**Comparing density, minimum direct gap and lattice parameter a across crystals with the cubic perovskite structure**

Here we look at 6 crystals with the cubic perovskite structure. Their density, minimum direct gap and lattice parameter a were calculated with revPBE, using Quantum ESPRESSO, and are given in the table.

\begin{tabular}{lrrr}
\hline
crystal & density (g/cm³) & minimum direct gap (eV) & a (Å) \\
\hline
HfPbO3 & 9.8 & 2.543 & 4.1853 \\
SnPbO3 & 8.7 & 1.901 & 4.1464 \\
PbZrO3 & 7.7 & 2.519 & 4.2060 \\
CaHfO3 & 6.3 & 4.099 & 4.1233 \\
CaSnO3 & 5.0 & 2.101 & 4.0837 \\
SrTiO3 & 4.9 & 2.203 & 3.9614 \\
\hline
\end{tabular}

PbZrO3 comes out with the largest lattice parameter a in the table, 4.2060 Å, while SrTiO3 has the smallest, 3.9614 Å. Most of the time, the crystals whose density is higher are also the ones whose lattice parameter a is larger. This does not hold for HfPbO3 and PbZrO3, though: the density of HfPbO3 is higher (9.8 g/cm³ compared with 7.7 g/cm³), yet its lattice parameter a is smaller than that of PbZrO3 (4.1853 Å compared with 4.2060 Å). For the 3 crystals in the table that contain lead, the mean lattice parameter a comes to 4.1792 Å. For all the others it is 4.0561 Å. Because revPBE tends to make volumes slightly too large, the densities it gives are usually slightly too low.